Using TPSS as implemented in Quantum ESPRESSO, we computed the densities of states near the Fermi level of 11 crystals that contain titanium. The table below summarizes these values. All structures had previously been relaxed with PBE, a different method from the one used for the properties. The mean atomic mass listed here is fixed by the formula and is therefore not an outcome of the calculations.

```
crystal  structure  DOS within 0.2 eV of the Fermi level (states/eV per atom)  mean atomic mass (u)
TiOs     CsCl type                                                      0.183                 119.0
TiTaCo2       Pmm2                                                      0.968                  86.7
TiTaN         Cmmm                                                      0.546                  80.9
TiRu     CsCl type                                                      0.246                  74.5
TiNbCo2       Pmm2                                                      0.945                  64.7
TiCo     CsCl type                                                      0.731                  53.4
TiPdSi2     Pmn2_1                                                      0.424                  52.6
TiWO4         Cmmm                                                      0.623                  49.3
ZrTiSi2     Pmn2_1                                                      0.288                  48.8
ZrTiSi2     P2_1/m                                                      0.296                  48.8
TiSi          Pnma                                                      0.296                  38.0
```

The highest density of states near the Fermi level in the table belongs to TiTaCo2 (0.968 states/eV per atom), and the lowest belongs to TiOs (0.183 states/eV per atom). The mean atomic mass does not follow the density of states near the Fermi level in any evident way across this set. For the 3 crystals that contain cobalt, the mean density of states near the Fermi level comes to 0.881 states/eV per atom, against 0.363 states/eV per atom for all others.